Here we look at 6 crystals that contain niobium. For each one, the table gives the maximum atomic spin moment, mean nearest-neighbour distance and density as calculated with PBEsol using Quantum ESPRESSO 7.5.

| crystal | structure | max. spin moment of an atom (μB) | mean nearest-neighbour distance (Å) | density (g/cm³) |
|---|---|---|---|---|
| NbMoO5 | Amm2 | 0.3 | 1.90 | 4.8 |
| TiNbO4 | Pnc2 | 0.3 | 1.94 | 5.2 |
| Hf2NbVO8 | Cmm2 | 1.4 | 2.00 | 7.5 |
| HfNb2CrC4 | R3m | 1.4 | 2.18 | 9.1 |
| Ti2NbVCr2N6 | P-3m1 | 2.0 | 2.07 | 6.5 |
| NbCr2N3 | Immm | 2.0 | 2.04 | 7.2 |

Looking down the column, HfNb2CrC4 has the largest mean nearest-neighbour distance in the table (2.18 Å), while NbMoO5 has the smallest (1.90 Å). One trend stands out: when the mean nearest-neighbour distance is larger, the density is in most cases higher too. Looking closely, Ti2NbVCr2N6 and Hf2NbVO8 do not fit the pattern. The mean nearest-neighbour distance is 2.07 Å for Ti2NbVCr2N6 and 2.00 Å for Hf2NbVO8, while the density is 6.5 g/cm³ for Ti2NbVCr2N6 and 7.5 g/cm³ for Hf2NbVO8, so the density of Ti2NbVCr2N6 is lower.